Crystals that contain arsenic compared by band gaps

Collected here are 9 crystals that contain arsenic together with their band gaps, as calculated in VASP with G0W0@PBEsol. The crystal structures had been relaxed beforehand with a different method, r2SCAN. The mean atomic mass listed here follows from the formula and is not an outcome of the calculations. It should be kept in mind that such calculations do not establish that all of these crystals can be prepared, since some of them exist only on paper.

\begin{tabular}{lrr}
\hline
crystal & band gap (eV) & mean atomic mass (u) \\
\hline
AlInSbAs (Pmm2) & 0.6 & 84.62 \\
AlGaIn2As4 (Cm) & 0.9 & 78.25 \\
AlInAs2 (P-4m2) & 1.3 & 72.91 \\
Al2In2AsP3 (Amm2) & 1.9 & 56.43 \\
AlGaAsP (R3m) & 2.1 & 50.65 \\
Mg4AsBr3Cl2 (P-62m) & 3.7 & 48.28 \\
CaBe2As2 (P-3m1) & 1.4 & 41.59 \\
Al2AsP (Pmn2\_1) & 2.0 & 39.96 \\
BAsO4 (I-4) & 7.7 & 24.95 \\
\hline
\end{tabular}

Crystals with a higher mean atomic mass tend to have a smaller band gap. AlGaAsP and CaBe2As2 provide a counterexample. The mean atomic mass of AlGaAsP is higher (50.65 u against 41.59 u), but the band gap of AlGaAsP is larger (2.1 eV against 1.4 eV). Averaged over the 6 crystals that contain aluminium, the band gap comes to 1.5 eV. For the remaining crystals the mean is 4.3 eV. The largest band gap belongs to BAsO4 (7.7 eV) and the smallest to AlInSbAs (0.6 eV).